Table of quasiparticle mass enhancement and maximum lasting d-shell moment for crystals that contain tungsten

The table below lists the quasiparticle mass enhancement and maximum lasting d-shell moment of 15 crystals that contain tungsten, calculated with PBEsol+DMFT in w2dynamics 1.1.5 on the bands of Quantum ESPRESSO 7.5. Each crystal structure had first been relaxed with r2SCAN, and these calculations build on that. The calculations assume a paramagnet at 600 K. The mean atomic mass in the table is not a calculated result. It follows directly from the formula.

| crystal | mass enhancement | mean atomic mass (u) | max. lasting moment of a d shell (μB) |
|---|---|---|---|
| V2W3C5 (P-6m2) | 1.18 | 71.3 | 0.227 |
| HfNbWC3 (P3m1) | 1.02 | 81.9 | 0.045 |
| NbAl10W (P312) | 1.04 | 45.5 | 0.173 |
| WMoN2 (Pmm2) | 1.07 | 77.0 | 0.076 |
| VWB4 (Pmma) | 1.15 | 46.3 | 0.220 |
| RhW (P4/mmm) | 1.04 | 143.4 | 0.025 |
| VW2 (I4/mmm) | 1.07 | 139.5 | 0.072 |
| CoW (CsCl type) | 1.86 | 121.4 | 0.801 |
| WMo3N4 (P-6m2) | 1.09 | 66.0 | 0.097 |
| Ta2WMoN4 (P3m1) | 1.05 | 87.2 | 0.062 |
| VW (Fd-3m) | 1.20 | 117.4 | 0.219 |
| WMo (CsCl type) | 1.06 | 139.9 | 0.035 |
| WMo (Fd-3m) | 1.05 | 139.9 | 0.031 |
| RuWO4 (Cmmm) | 1.35 | 58.2 | 0.291 |
| VW (Cmmm) | 1.20 | 117.4 | 0.234 |

CoW has the largest quasiparticle mass enhancement in the table, at 1.86, and HfNbWC3 the smallest, at 1.02. The quasiparticle mass enhancement mostly rises along with the maximum lasting d-shell moment. NbAl10W and WMo (CsCl type) go against this: NbAl10W has a maximum lasting d-shell moment of 0.173 μB and WMo (CsCl type) one of 0.035 μB, but the quasiparticle mass enhancement is 1.04 for NbAl10W and 1.06 for WMo (CsCl type), so that of NbAl10W is smaller.